### Computed volume per atom, density and Debye temperature, crystals that contain cobalt

Given: the volume per atom, density and Debye temperature of 10 crystals that contain cobalt, as calculated with MACE-MPA-0 in MACE 0.3.16. Unlike the other columns, the mean atomic mass comes from the formula, not from the calculations.

```
crystal            volume per atom (Å³)  density (g/cm³)  elastic Debye temperature (K)  mean atomic mass (u)
Co3PdSi4 (R3)                      11.5             7.12                         525.18                 49.44
MnCoNiRu (Pmmm)                    12.1             9.42                         497.76                 68.41
CoRh (Fd-3m)                       13.0            10.33                         479.83                 80.92
Co3Cu (C2/m)                       11.2             8.91                         467.42                 60.09
CoNi2Cu (P2/m)                     11.2             8.90                         464.71                 59.97
Mg2Co2N (P4/mmm)                   12.9             4.63                         440.49                 36.10
TaCo2Ru (P4/mmm)                   13.1            12.68                         417.98                 99.97
Ta5CoMo4 (P4/mmm)                  16.4            13.64                         314.85                134.75
CoAg3 (R-3m)                       16.4             9.69                         238.79                 95.64
CoAgSn8 (C222)                     24.4             7.61                         163.60                111.65
```

Crystals with a larger volume per atom mostly have a lower Debye temperature. The tendency does not hold for MnCoNiRu against CoNi2Cu. With a volume per atom of 12.1 Å³ against 11.2 Å³, MnCoNiRu still has a Debye temperature of 497.76 K, which is higher than the 464.71 K of CoNi2Cu.